Crystals of space group Pm-3n: elastic constant C11, lattice parameter a and bulk modulus

The following table collects calculated values of the elastic constant C11, lattice parameter a and bulk modulus for 13 crystals of space group Pm-3n. Each value was obtained with PET-OMAD-S, as implemented in UPET.

| crystal | C11 (GPa) | a (Å) | bulk modulus (GPa) |
|---|---|---|---|
| Zr3Al | 174.99 | 5.48 | 92.92 |
| Zr3Au | 221.42 | 5.45 | 118.26 |
| Ti3Pt | 247.31 | 4.98 | 151.18 |
| Ta3Pb | 303.26 | 5.30 | 173.75 |
| V3Sb | 317.18 | 4.87 | 177.28 |
| Nb3Rh | 320.34 | 5.11 | 182.85 |
| Ta3Ge | 334.91 | 5.11 | 184.21 |
| Ta3Sb | 350.89 | 5.24 | 187.80 |
| Nb3Ir | 357.97 | 5.11 | 205.80 |
| AlMo3 | 454.64 | 4.92 | 227.31 |
| Cr3Si | 480.43 | 4.47 | 244.36 |
| AlW3 | 483.00 | 4.96 | 247.26 |
| GaRe3 | 503.65 | 4.86 | 292.80 |

Ranked by bulk modulus, the crystals fall into the very same sequence as when ranked by elastic constant C11. The bulk modulus ranges from 92.92 GPa for Zr3Al to 292.80 GPa for GaRe3.